Crystals of space group Cm compared by effective hole mass, density and band gap

The effective hole mass, density and band gap shown here were calculated for 7 crystals of space group Cm with VASP 6.6.1 at the PBE level.

```
crystal,hole mass (mₑ),density (g/cm³),band gap (eV)
Cd6Te3Se2S,0.138,5.35,0.302
Zn2Cd2HgTe5,0.097,5.92,0.343
MgSn2Pb2Te2Se3,0.145,6.51,0.420
SiGe2PbS5,0.530,4.34,0.620
ZnCdSeS,0.296,4.84,0.989
ScAl2In3N6,1.375,5.26,1.116
Al8GaInAs10,0.212,3.96,1.187
```

The largest band gap belongs to Al8GaInAs10 with 1.187 eV, the smallest band gap to Cd6Te3Se2S with 0.302 eV. Effective hole mass and band gap mostly change together, with larger effective hole masses going along with larger band gaps. The trend does not always hold. SiGe2PbS5 has a larger effective hole mass than Al8GaInAs10 (0.530 mₑ against 0.212 mₑ), yet its band gap is smaller: 0.620 eV compared with 1.187 eV. A mean band gap of 0.355 eV holds for the 3 crystals that contain tellurium. The rest average 0.978 eV.